The band gaps listed here for 7 crystals that contain oxygen are calculated values (PBEsol+D3(BJ), PySCF 2.15.1). Before the property calculations, each structure was relaxed with HSE06. The mean atomic mass is taken from the formula, not computed.

| crystal | structure | band gap (eV) | mean atomic mass (u) |
|---|---|---|---|
| SiO2 | P6_322 | 6.354 | 20.0 |
| SnSiO4 | P6_3 | 3.205 | 35.1 |
| ZnSnO3 | R3c | 1.239 | 46.4 |
| SnO2 | P6_322 | 2.109 | 50.2 |
| ZnCdSn2O6 | R3 | 0.886 | 51.1 |
| CdSnO3 | R3c | 0.708 | 55.8 |
| Ca4Bi2O | I4/mmm | 0.805 | 84.9 |

In this table, a higher mean atomic mass usually comes with a smaller band gap. Not every pair fits. Although the mean atomic mass of SnO2 is higher than that of ZnSnO3 (50.2 u, 46.4 u), its band gap, 2.109 eV, is larger than the 1.239 eV of ZnSnO3.